## Arsenic vacancies in crystals that contain arsenic: calculated defect formation energy and outward shift of the neighbours

For 11 arsenic vacancies in crystals that contain arsenic, defect formation energy and outward shift of the neighbours were computed using PET-OMat-S+D3(BJ) in UPET, and the results are collected below.

```
crystal    crystal structure                                                                defect  defect formation energy (eV)  mean outward shift of neighbours (Å)
In5Sb3As2                R3m                            As vacancy (site 1 of 2), cell of 29 atoms                           1.9                                -0.235
Sr3AsBr3               Pm-3m                                          As vacancy, cell of 27 atoms                           4.1                                 0.020
GaAlAs2                   Cm                            As vacancy (site 6 of 6), cell of 35 atoms                           3.1                                -0.211
B6As                    R-3m                                          As vacancy, cell of 27 atoms                           5.6                                 0.034
AlGa5As6                  R3                            As vacancy (site 4 of 4), cell of 23 atoms                           3.1                                -0.308
SrMg2As2               P-3m1  As vacancy, −3% biaxial strain in the (0001) plane, cell of 29 atoms                           3.2                                -0.114
Al4AsP3                   Cm                                          As vacancy, cell of 31 atoms                           3.6                                -0.198
Al2AsP                  P3m1                            As vacancy (site 3 of 3), cell of 47 atoms                           3.6                                -0.203
In2AsP                   R3m                                          As vacancy, cell of 27 atoms                           2.0                                -0.251
AlGa2As3                P3m1                           As vacancy (next to 4 Ga), cell of 23 atoms                           3.0                                -0.207
AlGa4As5                 R3m                            As vacancy (site 4 of 5), cell of 39 atoms                           3.5                                -0.240
```

Between the As vacancy in AlGa5As6 (-0.308 Å) and the As vacancy in B6As (0.034 Å) lies the whole spread of outward shift of the neighbours in this table. The outward shift of the neighbours mostly follows the defect formation energy: the higher the one, the larger the other, with some exceptions.

Not every pair fits. The As vacancy in AlGa5As6 has 3.1 eV for the defect formation energy and the As vacancy in In5Sb3As2 has 1.9 eV, but the outward shift of the neighbours of the As vacancy in AlGa5As6 (-0.308 Å) is smaller than that of the As vacancy in In5Sb3As2 (-0.235 Å). Compare the As vacancy in AlGa4As5 with the As vacancy in AlGa2As3 as well. The defect formation energy of the As vacancy in AlGa4As5 is higher (3.5 eV vs 3.0 eV), while the outward shift of the neighbours of the As vacancy in AlGa4As5 is smaller (-0.240 Å vs -0.207 Å). Mean outward shift of the neighbours: -0.228 Å for the 6 crystals that contain aluminium, -0.109 Å for all others. For these neutral defects, energies are taken with atoms exchanged with the pure elements.